Gallium-doped crystals: change in volume per atom, maximum gap near the Fermi level and distance to the site's neighbours

The table lists the change in volume per atom, maximum gap near the Fermi level and distance to the site's neighbours of 9 gallium-doped crystals, all calculated with PBE in the unnamed plane-wave code.

```
crystal     crystal structure                      defect  change in volume (%)  max. gap near the Fermi level (eV)  mean distance to neighbours (Å)
SnPb2TeSe2               Immm  Ga-doped, cell of 30 atoms                   0.2                                0.22                             3.10
Si2Ge                      Cm  Ga-doped, cell of 24 atoms                   0.7                                0.35                             2.43
MgZn3Hg2S6                 Cm  Ga-doped, cell of 24 atoms                   1.8                                0.91                             2.35
CdHgS2                    R3m  Ga-doped, cell of 28 atoms                  −0.7                                0.20                             2.35
PbSbClO2                 Cmcm  Ga-doped, cell of 30 atoms                  −1.2                                1.15                             2.11
SiGe2Sn3C6                 Cm  Ga-doped, cell of 36 atoms                   0.1                                1.28                             2.11
Mg2SiSnO6                  R3  Ga-doped, cell of 40 atoms                  −1.2                                3.55                             2.03
Al3InO6                    R3  Ga-doped, cell of 40 atoms                   0.7                                3.37                             2.02
SiGeO4                   Cmmm  Ga-doped, cell of 48 atoms                   1.8                                2.61                             1.96
```

Of all entries, Ga-doped Mg2SiSnO6 shows the largest maximum gap near the Fermi level (3.55 eV), while Ga-doped CdHgS2 shows the smallest maximum gap near the Fermi level (0.20 eV). On the whole, the crystals with the larger maximum gap near the Fermi level have the smaller distance to the site's neighbours.

The tendency fails for Ga-doped Mg2SiSnO6 against Ga-doped SiGeO4: the maximum gap near the Fermi level of Ga-doped Mg2SiSnO6 is larger (3.55 eV versus 2.61 eV), and still its distance to the site's neighbours is larger (2.03 Å versus 1.96 Å). Splitting the table, we find a mean maximum gap near the Fermi level of 2.67 eV among the 4 crystals that contain oxygen and 0.59 eV among the remaining ones.